Below are the density and volume per atom of 10 crystals of two elements. The calculations used PBE as implemented in the unnamed plane-wave code. Unlike the other columns, the mean atomic mass is fixed by the formula alone.

| crystal | density (g/cm³) | volume per atom (Å³) | mean atomic mass (u) |
|---|---|---|---|
| BeS (Fd-3m) | 2.61 | 13.04 | 20.5 |
| ScF (zinc blende) | 3.16 | 16.80 | 32.0 |
| MnSi4 (Im-3m) | 3.73 | 14.90 | 33.5 |
| Al6Ru (Cmcm) | 3.93 | 15.89 | 37.6 |
| Ru2S3 (P-6m2) | 5.78 | 17.16 | 59.7 |
| Nb2Cu (P6/mmm) | 8.34 | 16.56 | 83.1 |
| Ru3P (P6_3/mmc) | 10.36 | 13.40 | 83.5 |
| NbTe (CsCl type) | 9.11 | 20.10 | 110.3 |
| LaTa2 (cubic Laves) | 11.93 | 23.23 | 166.9 |
| AgBi2 (fluorite) | 9.79 | 29.72 | 175.3 |

Compared pair by pair, the crystal whose mean atomic mass is higher usually has the larger volume per atom too. The tendency does not hold for Ru3P and ScF. Although Ru3P has a higher mean atomic mass (83.5 u against 32.0 u), its volume per atom of 13.40 Å³ is smaller than the 16.80 Å³ of ScF.

Volumes calculated with PBE are usually a little larger than measured ones. The densities are therefore slightly too low.